Fermi velocity, transverse speed of sound and longitudinal speed of sound for crystals that contain molybdenum

The table lists 13 crystals that contain molybdenum with their Fermi velocity, transverse speed of sound and longitudinal speed of sound, calculated with PBEsol in the unnamed code.

```
crystal  structure  mean Fermi velocity (×10⁵ m/s)  transverse speed of sound (km/s)  longitudinal speed of sound (km/s)
TaMoC2       P-3m1                           3.936                             4.225                                7.28
TaMoN2        Pmm2                           4.528                             4.076                                7.20
Mo2BAs       P-6m2                           4.347                             3.987                                6.99
ZrMoN         P3m1                           5.676                             3.758                                6.83
MoGeC2         R3m                           3.310                             3.570                                6.90
TiMoGe2       P4mm                           5.107                             3.403                                6.04
NiPtMo2       Pmm2                           3.332                             3.089                                5.84
Ti2PtMo    Heusler                           3.591                             2.997                                5.64
TaWMo2       F-43m                           7.455                             2.877                                5.47
TiNbMo2       Cmmm                           3.953                             2.802                                5.87
VMoC2          R3m                           3.479                             2.795                                7.02
CuPtMo2       Pmm2                           3.723                             2.545                                5.37
Nb2Mo        P-3m1                           5.587                             2.459                                5.53
```

- The Fermi velocity does not follow the longitudinal speed of sound in any clear way here.
- The highest Fermi velocity in the table is found for TaWMo2 (7.455 ×10⁵ m/s), the lowest for MoGeC2 (3.310 ×10⁵ m/s).
- ZrMoN (longitudinal speed of sound 6.83 km/s, Fermi velocity 5.676 ×10⁵ m/s) and MoGeC2 (longitudinal speed of sound 6.90 km/s, Fermi velocity 3.310 ×10⁵ m/s) match in the one property but not in the other.
- Mean Fermi velocity: 3.549 ×10⁵ m/s for the 3 crystals that contain platinum, 4.738 ×10⁵ m/s for all others.